Band gaps of crystals of 5 elements

For 11 crystals of 5 elements, the band gaps were calculated with GPAW at the LDA level and are given in the table. Structural relaxation had been carried out beforehand with PBE. The column of mean atomic mass is derived from the formula of each crystal rather than calculated.

| crystal | mean atomic mass (u) | band gap (eV) |
|---|---|---|
| BaTiAlBO6 (R3) | 31.90 | 3.65 |
| LiLaZrHfO6 (I-4) | 51.16 | 3.62 |
| KLaMgWO6 (F-43m) | 48.21 | 2.48 |
| Mg2Zn2TeSe2S (Fmm2) | 62.12 | 1.45 |
| K4Na4Si3GeAs8 (C2) | 50.23 | 0.66 |
| Ga4Ag4TeSeS6 (P1) | 69.33 | 0.47 |
| Al3Ga3Bi2Sb3As (Cm) | 95.69 | 0.00 |
| Al2In2Sb2AsP (Pmm2) | 79.13 | 0.00 |
| ZrTiTa2Ir4Si4 (Pm) | 115.18 | 0.00 |
| CsTiTlAgF6 (F-43m) | 60.70 | 0.00 |
| ZrHfTa2Nb2N6 (Cm) | 75.12 | 0.00 |

LiLaZrHfO6 and K4Na4Si3GeAs8 have nearly the same mean atomic mass (51.16 u and 50.23 u) but clearly different band gaps (3.62 eV and 0.66 eV). The mean atomic mass and the band gap tend to change in opposite directions: crystals with a higher mean atomic mass mostly have a smaller band gap. The trend is broken by Ga4Ag4TeSeS6 and CsTiTlAgF6. With 69.33 u, Ga4Ag4TeSeS6 has a higher mean atomic mass than CsTiTlAgF6 with 60.70 u, but the band gap of Ga4Ag4TeSeS6 (0.47 eV) is larger than that of CsTiTlAgF6 (0.00 eV). Averaged over the 3 crystals that contain oxygen, the band gap is 3.25 eV, compared with 0.32 eV for the remaining crystals.